The table lists the lattice parameter b, formation energy and lattice parameter a of 6 crystals of space group C222 that contain oxygen, calculated with AM05 in SIESTA 5.4.2.

```
crystal       b (Å)  formation energy (eV/atom)  a (Å)
Ti4GeSnO12   9.8665                     -2.5016  5.707
Zr2HfTiO8   10.4642                     -3.4592  5.556
Ge2SnO6      9.6912                     -1.3384  5.497
TiGe2O6      9.7516                     -2.0137  5.388
Ge2CO6       8.6210                     -1.2168  4.952
MgZn2O3     13.7503                     -1.8336  4.585
```

At 5.707 Å, the lattice parameter a of Ti4GeSnO12 is the largest in the table. That of MgZn2O3, at 4.585 Å, is the smallest. In most cases, a crystal with a larger lattice parameter a has a lower formation energy. Compared with Zr2HfTiO8, Ti4GeSnO12 has the larger lattice parameter a (5.707 Å against 5.556 Å) and still the higher formation energy (-2.5016 eV/atom against -3.4592 eV/atom). For the 3 crystals that contain titanium, the mean lattice parameter a comes to 5.550 Å. For the others it comes to 5.011 Å.